**Values of density of states near the Fermi level, lattice parameter c and formation energy for crystals of space group R32 that contain platinum**

We calculated the density of states near the Fermi level, lattice parameter c and formation energy of 6 crystals of space group R32 that contain platinum with PBEsol, using VASP, and collected the results in this table. The mean atomic mass column comes straight from the chemical formula, not from the calculations.

```
crystal,mean atomic mass (u),DOS within 0.2 eV of the Fermi level (states/eV per atom),c (Å),formation energy (eV/atom)
PtRu2,132,1.06,13.0236,0.055
PtRh2,134,1.95,13.3370,0.055
PtRu5,117,0.83,12.8595,0.005
Cu2Pt,107,0.51,12.7641,-0.088
PtMo2,129,0.84,13.5817,-0.146
Ba2SrPt3Sb3,146,0.57,14.2195,-0.924
```

The lattice parameter c ranges from 12.7641 Å for Cu2Pt up to 14.2195 Å for Ba2SrPt3Sb3. There is a general tendency here: the mean atomic mass is mostly higher where the lattice parameter c is larger. Not every pair fits. The lattice parameter c of PtMo2 is larger than that of PtRu2 (13.5817 Å against 13.0236 Å), and still the mean atomic mass of PtMo2 is lower (129 u against 132 u).